Results for crystals of two elements: elastic constant C44, bulk modulus and mean nearest-neighbour distance

The following 15 crystals of two elements were calculated with PBEsol+D3(BJ) in GPAW 26.7.0. The table gives their elastic constant C44, bulk modulus and mean nearest-neighbour distance.

```json
[
  {"crystal": "SrHg", "structure": "CsCl type", "C44 (GPa)": 28, "bulk modulus (GPa)": 39.1, "mean nearest-neighbour distance (Å)": 3.3377},
  {"crystal": "CaHg", "structure": "CsCl type", "C44 (GPa)": 39, "bulk modulus (GPa)": 49.4, "mean nearest-neighbour distance (Å)": 3.1688},
  {"crystal": "BaHg", "structure": "CsCl type", "C44 (GPa)": 24, "bulk modulus (GPa)": 33.6, "mean nearest-neighbour distance (Å)": 3.4844},
  {"crystal": "Al2Au", "structure": "antifluorite", "C44 (GPa)": 54, "bulk modulus (GPa)": 124.6, "mean nearest-neighbour distance (Å)": 2.5784},
  {"crystal": "MgO", "structure": "rock salt", "C44 (GPa)": 148, "bulk modulus (GPa)": 168.5, "mean nearest-neighbour distance (Å)": 2.0900},
  {"crystal": "ZnO", "structure": "zinc blende", "C44 (GPa)": 61, "bulk modulus (GPa)": 151.5, "mean nearest-neighbour distance (Å)": 1.9591},
  {"crystal": "GaN", "structure": "zinc blende", "C44 (GPa)": 145, "bulk modulus (GPa)": 207.0, "mean nearest-neighbour distance (Å)": 1.9649},
  {"crystal": "ZnS", "structure": "zinc blende", "C44 (GPa)": 49, "bulk modulus (GPa)": 84.5, "mean nearest-neighbour distance (Å)": 2.2994},
  {"crystal": "TeO2", "structure": "rutile", "C44 (GPa)": 46, "bulk modulus (GPa)": 166.1, "mean nearest-neighbour distance (Å)": 2.1355},
  {"crystal": "ZnSe", "structure": "zinc blende", "C44 (GPa)": 40, "bulk modulus (GPa)": 70.8, "mean nearest-neighbour distance (Å)": 2.4152},
  {"crystal": "LiH", "structure": "rock salt", "C44 (GPa)": 51, "bulk modulus (GPa)": 41.9, "mean nearest-neighbour distance (Å)": 1.9559},
  {"crystal": "Li2S", "structure": "antifluorite", "C44 (GPa)": 38, "bulk modulus (GPa)": 47.4, "mean nearest-neighbour distance (Å)": 2.4205},
  {"crystal": "AlAs", "structure": "wurtzite", "C44 (GPa)": 30, "bulk modulus (GPa)": 76.9, "mean nearest-neighbour distance (Å)": 2.4371},
  {"crystal": "ZnTe", "structure": "zinc blende", "C44 (GPa)": 34, "bulk modulus (GPa)": 56.1, "mean nearest-neighbour distance (Å)": 2.5919},
  {"crystal": "ZnO", "structure": "rock salt", "C44 (GPa)": 85, "bulk modulus (GPa)": 199.6, "mean nearest-neighbour distance (Å)": 2.1184}
]
```

The elastic constant C44 ranges from 24 GPa for BaHg to 148 GPa for MgO. In general, a higher elastic constant C44 goes with a higher bulk modulus in this table. Compare LiH and AlAs: the elastic constant C44 is 51 GPa for LiH and 30 GPa for AlAs, so LiH has the higher elastic constant C44. Its bulk modulus is nevertheless lower, at 41.9 GPa against 76.9 GPa. The 3 crystals that have the rock-salt structure have a mean elastic constant C44 of 95 GPa, against 49 GPa for the others. For ZnO (zinc blende) 61 GPa, ZnS 49 GPa, ZnSe 40 GPa, ZnTe 34 GPa, where only one element changes down a group, each step gives a smaller value of elastic constant C44.